The table below lists the density and mean nearest-neighbour distance of 8 crystals of space group P-6m2, as calculated with PBE in GPAW. The mean atomic mass requires no calculation of the kind described above, since it is fixed by the formula.

| crystal | density (g/cm³) | mean atomic mass (u) | mean nearest-neighbour distance (Å) |
|---|---|---|---|
| HfMo2N3 | 10.659 | 69 | 2.21 |
| Zr3TaC4 | 7.088 | 63 | 2.21 |
| Co2PI | 7.091 | 69 | 2.43 |
| TaCo6W | 12.608 | 90 | 2.50 |
| Al3Cu3Pt2 | 9.044 | 83 | 2.51 |
| GaNi6Sn | 9.144 | 68 | 2.54 |
| Mg6AuPt | 5.974 | 67 | 2.89 |
| Mg14AlSb | 2.265 | 31 | 3.11 |

The density is highest for TaCo6W, which reaches 12.608 g/cm³, and lowest for Mg14AlSb, which has 2.265 g/cm³. A general tendency may be observed here: the higher the mean atomic mass, the higher, as a rule, the density.

One exception is Co2PI. Its mean atomic mass of 69 u exceeds the 68 u of GaNi6Sn, while its density, at 7.091 g/cm³, is lower than that of GaNi6Sn, at 9.144 g/cm³. One might expect Co2PI, with its heavier atoms, to be the denser of the two. It is not, because each atom takes up more room: 16.14 Å³ as against 12.27 Å³ for GaNi6Sn. As density equals mean atomic mass divided by volume per atom, this is the whole explanation.